Below are degree of spin polarisation near the Fermi level, net spin moment per atom and density of states near the Fermi level for 11 crystals that contain cobalt, as obtained from calculations with TPSS in VASP. The crystal structures were relaxed with PBEsol beforehand. Mean atomic mass is given for reference and is fixed by the formula of each crystal.

| crystal | structure | mean atomic mass (u) | degree of spin polarisation (%) | net moment per atom (μB) | DOS within 0.2 eV of the Fermi level (states/eV per atom) |
|---|---|---|---|---|---|
| CoRu3 | Immm | 90.5 | 22 | 0.31 | 1.4 |
| Co3Ni3PtW | P-4m2 | 91.5 | 43 | 0.42 | 0.9 |
| CoCu2 | CdI2 type | 62.0 | 49 | 0.49 | 0.6 |
| CoRu | R-3m | 80.0 | 16 | 0.50 | 1.3 |
| Co2NiCu2 | Immm | 60.7 | 58 | 0.70 | 0.8 |
| CoCu | Pmmn | 61.2 | 61 | 0.76 | 0.9 |
| CoCu | WC type | 61.2 | 56 | 0.77 | 0.8 |
| FeCo | WC type | 57.4 | 34 | 0.87 | 1.9 |
| Co3Ni3CuPt | P-4m2 | 76.4 | 68 | 0.91 | 1.0 |
| Co5Cu | P2/m | 59.7 | 69 | 1.37 | 1.0 |
| FeCo | R-3m | 57.4 | 51 | 2.07 | 1.0 |

Mean atomic mass and net spin moment per atom tend to move in opposite directions here. Crystals with a higher mean atomic mass mostly show a smaller net spin moment per atom. The tendency does not hold for Co3Ni3CuPt compared with Co2NiCu2. With mean atomic mass values of 76.4 u and 60.7 u, their net spin moments per atom are 0.91 μB and 0.70 μB, so the net spin moment per atom of Co3Ni3CuPt is larger. FeCo (R-3m) has the largest net spin moment per atom, at 2.07 μB. CoRu3 has the smallest, at 0.31 μB.